For 14 crystals of space group P2_1/c, we collect here the band gaps as obtained from r2SCAN calculations carried out in GPAW 26.7.0. The mean atomic mass simply reflects the formula of each crystal and is not a calculated result. A calculation of this type cannot tell us whether each crystal is possible to make. Some of those listed have only been described on paper.

```
crystal	band gap (eV)	mean atomic mass (u)
K6Si2O7	4.270	27
Na3LuF6	6.389	36
GeTe2O6	4.446	47
ScTaO4	3.127	48
YTaO4	3.239	56
Ca2TaBiO6	0.245	57
Sr2TaInO6	4.747	57
AgO	0.162	62
Sr2TaBiO6	0.000	66
Ba2TaBiO6	0.000	76
NiIrGe2	0.000	99
GaIr2Ge	0.000	132
AuTeI	1.190	150
RhBi2	0.000	174
```

On the whole, the band gap is smaller where the mean atomic mass is higher, although the trend is not strict. Not every pair follows this pattern. Although AuTeI has a higher mean atomic mass than Sr2TaBiO6, 150 u versus 66 u, its band gap of 1.190 eV is larger than that of Sr2TaBiO6, which is 0.000 eV.